## Computed formation energy, density, density of states near the Fermi level and mean nearest-neighbour distance for crystals of space group P4/mbm that contain silicon

Using r2SCAN as implemented in VASP 6.6.1, we computed the formation energy, density, density of states near the Fermi level and mean nearest-neighbour distance of 8 crystals of space group P4/mbm that contain silicon. The table below summarizes these values.

<table>
<tr><th>crystal</th><th>formation energy (eV/atom)</th><th>density (g/cm³)</th><th>DOS within 0.2 eV of the Fermi level (states/eV per atom)</th><th>mean nearest-neighbour distance (Å)</th></tr>
<tr><td>Zr3Si2</td><td>-0.933</td><td>5.85</td><td>0.714</td><td>2.65</td></tr>
<tr><td>Hf3Si2</td><td>-0.840</td><td>10.98</td><td>0.611</td><td>2.62</td></tr>
<tr><td>LiRh2Si2</td><td>-0.790</td><td>6.67</td><td>0.215</td><td>2.49</td></tr>
<tr><td>Lu2Pd2Si</td><td>-0.790</td><td>10.10</td><td>0.452</td><td>2.73</td></tr>
<tr><td>LiY2Si2</td><td>-0.728</td><td>3.72</td><td>0.567</td><td>2.70</td></tr>
<tr><td>La3Si2</td><td>-0.713</td><td>5.56</td><td>1.012</td><td>2.91</td></tr>
<tr><td>Th3Si2</td><td>-0.694</td><td>9.71</td><td>0.794</td><td>2.87</td></tr>
<tr><td>LiHg2Si2</td><td>0.269</td><td>7.85</td><td>0.362</td><td>2.57</td></tr>
</table>

Among these crystals, La3Si2 has the largest mean nearest-neighbour distance at 2.91 Å, while LiRh2Si2 has the smallest at 2.49 Å. As a rule, though not without exceptions, a larger mean nearest-neighbour distance goes along with a higher density of states near the Fermi level in this set. The trend does not hold for Lu2Pd2Si and Zr3Si2. Although the mean nearest-neighbour distance of Lu2Pd2Si, 2.73 Å, is larger than that of Zr3Si2, 2.65 Å, its density of states near the Fermi level is lower, at 0.452 states/eV per atom against 0.714 states/eV per atom.